# Table of minimum optical phonon frequency, maximum zone-centre phonon frequency without LO shift, formation energy and density for crystals of space group R-3

Listed below are 6 crystals of space group R-3 with their minimum optical phonon frequency, maximum zone-centre phonon frequency without LO shift, formation energy and density. All values were computed with LDA using CP2K 2026.2.

| crystal | min. optical phonon at Γ (cm⁻¹) | max. phonon at Γ, no LO shift (cm⁻¹) | formation energy (eV/atom) | density (g/cm³) |
|---|---|---|---|---|
| SnPbBi2O6 | 66.70 | 592 | -1.343 | 8.915 |
| CaPbO3 | 105.15 | 557 | -2.078 | 7.123 |
| La2SnPbO6 | 89.21 | 595 | -2.566 | 7.611 |
| Sc2SnPbO6 | 64.28 | 680 | -2.629 | 6.265 |
| Y2SnPbO6 | 74.71 | 630 | -2.648 | 6.785 |
| Y2ScAlO6 | 116.93 | 740 | -3.775 | 5.289 |

The formation energy and the density broadly increase together across the table. CaPbO3 and La2SnPbO6 depart from this. CaPbO3 has the higher formation energy (-2.078 eV/atom against -2.566 eV/atom), yet its density is lower (7.123 g/cm³ against 7.611 g/cm³). Down the group, the formation energy does not change in one direction: Sc2SnPbO6 -2.629 eV/atom, Y2SnPbO6 -2.648 eV/atom, La2SnPbO6 -2.566 eV/atom. The highest formation energy in the table belongs to SnPbBi2O6 (-1.343 eV/atom), the lowest to Y2ScAlO6 (-3.775 eV/atom). Measured volumes are usually slightly larger than those from LDA, so the calculated densities are slightly too high.